### Crystals of space group I4/mmm compared by density and lattice parameter a

Tabulated are calculated density and lattice parameter a (MS0, VASP) for 13 crystals of space group I4/mmm.

```
crystal   density (g/cm³)  a (Å)
WSi2                 9.93   3.20
InSe                 6.43   4.18
Bi2SeO2              9.46   3.89
GaSe                 6.05   3.94
P2SeO2               4.57   3.43
HfCo2Si2             9.06   3.69
Hf2N2O               7.82   3.97
HfRu2Si2             9.54   4.07
HfNi2Si2             8.86   3.73
Zr2N2O               4.24   4.01
AlSe                 4.38   3.85
As2SeO2              6.11   3.57
HfCu2Si2             8.70   3.70
```

Here the lattice parameter a does not follow the density in any evident way. Replacing one element by its heavier group neighbours raises the lattice parameter a each time: AlSe 3.85 Å, GaSe 3.94 Å, InSe 4.18 Å. The lattice parameter a ranges from 3.20 Å for WSi2 to 4.18 Å for InSe.